I ran PBE calculations in VASP 6.6.1 for 9 crystals that contain hafnium and collected their effective electron mass and band gap in the table below. Structure relaxation was done earlier, with PBEsol.

```
crystal     structure  electron mass (mₑ)  band gap (eV)
ZrHf2O6         P-3m1                 1.0            3.6
Ba3HfSn2O9      P-3m1                 0.3            2.6
SrHfTiPbO6       Pmmm                 0.7            2.3
BaHfSO2        P4/mmm                 0.4            2.1
CeHfO4         P4/mmm                 3.5            1.9
Hf2TiO6         P-3m1                 2.0            1.9
HfGeSn2O8        Immm                 0.3            1.5
Zr2HfSnS8         I-4                 0.5            0.9
HfMoO5         Pmn2_1                 1.1            0.8
```

The 3 crystals that contain tin have a mean effective electron mass of 0.4 mₑ, the others one of 1.4 mₑ. I see no clear relation between effective electron mass and band gap in this table.